### Density and volume per atom calculated for crystals of two elements

The table gives the density and volume per atom calculated for 21 crystals of two elements. The calculations were performed with CP2K at the rev-vdW-DF2 level.

| crystal | structure | density (g/cm³) | volume per atom (Å³) |
|---|---|---|---|
| NbS | WC type | 6.59 | 15.76 |
| GeC | Pmma | 5.53 | 12.70 |
| PbSe | C2/m | 7.19 | 33.05 |
| ZrH | P4_2/mmc | 5.87 | 13.06 |
| VB2 | P6/mmm | 5.16 | 7.78 |
| Pt3Ir | P4/mmm | 21.26 | 15.18 |
| KNa2 | P6_3/mmc | 0.98 | 47.82 |
| TiO2 | rutile | 4.19 | 10.55 |
| NaN3 | C2/m | 1.91 | 14.14 |
| HfSe2 | P4_2/nmc | 7.88 | 23.65 |
| ZnS | P6_222 | 4.46 | 18.14 |
| SiO2 | fluorite | 4.15 | 8.02 |
| MoS3 | P4/ncc | 3.31 | 24.07 |
| Si2Sn | P3m1 | 3.81 | 25.40 |
| Hg2O | Pn-3m | 9.56 | 24.14 |
| ScS | rock salt | 3.68 | 17.37 |
| LaIr3 | R-3m | 15.91 | 18.67 |
| CdS | P6_3mc | 4.58 | 26.17 |
| PbF2 | Pnma | 8.17 | 16.62 |
| CdF2 | fluorite | 6.17 | 13.50 |
| OsO4 | C2/c | 5.29 | 15.95 |

The smallest volume per atom is obtained for VB2, with 7.78 Å³, and the largest for KNa2, with 47.82 Å³. When the volume per atom is compared with the density, no clear pattern emerges. Density follows directly from the mean atomic mass and the volume per atom: the former, in u, is divided by the latter, in Å³, and the quotient is multiplied by 1.6605 to yield g/cm³.